Below: volume per atom and bulk modulus for 8 crystals that contain calcium, as calculated with MACE-MPA-0 in MACE 0.3.16.

```
crystal           structure  volume per atom (Å³)  bulk modulus (GPa)
BaCa2Bi2             Cmc2_1                  38.3               28.05
CaLiZn2               F-43m                  18.9               38.25
BaCaHf2O6              Pmm2                  14.4              143.79
SrCaSn2O6             Fm-3m                  13.7              145.67
SrCaC2O6                R-3                  13.7               68.26
CaSnO3     cubic perovskite                  13.5              149.96
Ca2HfRuO6              C2/m                  12.5              165.59
CaMgPt6O8              Pm-3                  12.3              178.92
```

In most cases, a crystal with a higher bulk modulus showed a smaller volume per atom. BaCaHf2O6 and SrCaC2O6 were one exception. Although BaCaHf2O6 had the higher bulk modulus (143.79 GPa, against 68.26 GPa for SrCaC2O6), its volume per atom of 14.4 Å³ was larger than the 13.7 Å³ of SrCaC2O6. The volume per atom was largest for BaCa2Bi2 (38.3 Å³) and smallest for CaMgPt6O8 (12.3 Å³).